# Calculated maximum shift of a host atom, defect formation energy and outward shift of the neighbours across point defects in crystals that contain aluminium

Using SevenNet-l3i5+D3(BJ) in SevenNet 0.13.0, we calculated the maximum shift of a host atom, defect formation energy and outward shift of the neighbours of 9 point defects in crystals that contain aluminium, and the results are listed below.

```json
[
  {"crystal": "Al4TeSe2S", "crystal structure": "P3m1", "defect": "S vacancy, cell of 31 atoms", "max. shift of a host atom (Å)": 0.33, "defect formation energy (eV)": 3.70, "mean outward shift of neighbours (Å)": 0.33},
  {"crystal": "Sc2AlGaO6", "crystal structure": "R3", "defect": "Sc vacancy (site 1 of 2), cell of 39 atoms", "max. shift of a host atom (Å)": 0.21, "defect formation energy (eV)": 11.85, "mean outward shift of neighbours (Å)": 0.12},
  {"crystal": "Al5GaN6", "crystal structure": "P31m", "defect": "Ga-on-Al antisite (site 1 of 2), cell of 36 atoms", "max. shift of a host atom (Å)": 0.06, "defect formation energy (eV)": 1.90, "mean outward shift of neighbours (Å)": 0.05},
  {"crystal": "Al4GaSb2As3", "crystal structure": "R3m", "defect": "As-on-Al antisite (site 2 of 4), cell of 30 atoms", "max. shift of a host atom (Å)": 0.06, "defect formation energy (eV)": 1.42, "mean outward shift of neighbours (Å)": 0.05},
  {"crystal": "Al4GaP5", "crystal structure": "R3m", "defect": "Ga-on-Al antisite (site 3 of 4), cell of 30 atoms", "max. shift of a host atom (Å)": 0.01, "defect formation energy (eV)": 0.36, "mean outward shift of neighbours (Å)": 0.01},
  {"crystal": "AlCuO2", "crystal structure": "P6_3/mmc", "defect": "Al-on-Cu antisite, cell of 32 atoms", "max. shift of a host atom (Å)": 0.06, "defect formation energy (eV)": -1.20, "mean outward shift of neighbours (Å)": -0.06},
  {"crystal": "AlGaIn2O6", "crystal structure": "Cm", "defect": "Ga-on-In antisite (4-fold site), cell of 30 atoms", "max. shift of a host atom (Å)": 0.26, "defect formation energy (eV)": -1.25, "mean outward shift of neighbours (Å)": -0.15},
  {"crystal": "ScAl2N3", "crystal structure": "Cm", "defect": "Al-on-Sc antisite (site 2 of 2), cell of 36 atoms", "max. shift of a host atom (Å)": 0.21, "defect formation energy (eV)": 0.10, "mean outward shift of neighbours (Å)": -0.16},
  {"crystal": "InAlN2", "crystal structure": "I-42d", "defect": "Al-on-In antisite, cell of 32 atoms", "max. shift of a host atom (Å)": 0.20, "defect formation energy (eV)": -2.45, "mean outward shift of neighbours (Å)": -0.19}
]
```

The highest defect formation energy in the table belongs to the Sc vacancy in Sc2AlGaO6 (11.85 eV). The lowest defect formation energy belongs to the Al-on-In antisite in InAlN2 (-2.45 eV). A higher defect formation energy mostly comes with a larger outward shift of the neighbours in this table, though not in every case. Counterexample: the Sc vacancy in Sc2AlGaO6, defect formation energy 11.85 eV, outward shift of the neighbours 0.12 Å, against the S vacancy in Al4TeSe2S, defect formation energy 3.70 eV, outward shift of the neighbours 0.33 Å. The defect formation energy is higher for the Sc vacancy in Sc2AlGaO6, the outward shift of the neighbours smaller.

Every defect is neutral. The energies count atoms as exchanged with the pure elements.